This table covers 6 crystals of space group P6_3/mmc that contain sulfur and gives lattice parameter a and density for each. The values come from MACE-MPA-0+D3(BJ) calculations run in MACE.

```json
[
  {"crystal": "WS2", "a (Å)": 3.147, "density (g/cm³)": 7.65},
  {"crystal": "GaS", "a (Å)": 3.584, "density (g/cm³)": 3.83},
  {"crystal": "InS", "a (Å)": 3.877, "density (g/cm³)": 4.50},
  {"crystal": "AlCuS2", "a (Å)": 3.490, "density (g/cm³)": 3.57},
  {"crystal": "KLiS2", "a (Å)": 4.743, "density (g/cm³)": 2.07},
  {"crystal": "MoS2", "a (Å)": 3.177, "density (g/cm³)": 4.99}
]
```

Lattice parameter a and density run in opposite directions, as a rule. A larger lattice parameter a mostly comes with a lower density. Compare InS with AlCuS2. The lattice parameter a is 3.877 Å for InS and 3.490 Å for AlCuS2. The density is 4.50 g/cm³ and 3.57 g/cm³. So InS has the larger lattice parameter a and yet the higher density.